We calculate the band gaps of 9 crystals of two elements. We use r2SCAN and run the calculations in VASP. The table below shows the results. The crystal structures come from an earlier relaxation with r2SCAN+rVV10. We list the mean atomic mass for comparison. It comes from the formula, not from the calculations.

```
crystal,structure,band gap (eV),mean atomic mass (u)
VS2,P6_3mc,0.00,38
PtS2,P6_3mc,1.10,86
VTe2,CdI2 type,0.00,102
PbO,Pbcm,2.40,112
BP,P6_3/mmc,0.17,21
PbS,Cmcm,1.35,120
TlI,CsCl type,1.95,166
PbBr2,P3m1,2.91,122
SnSe,P4/nmm,0.22,99
```

The 3 crystals that contain lead have a mean band gap of 2.22 eV. The others have a mean of 0.57 eV. The band gap and the mean atomic mass tend to rise together. A larger band gap usually goes with a higher mean atomic mass. An exception is PtS2 against VTe2: PtS2 has the larger band gap of the two (1.10 eV against 0.00 eV), yet its mean atomic mass of 86 u is lower than that of VTe2 (102 u).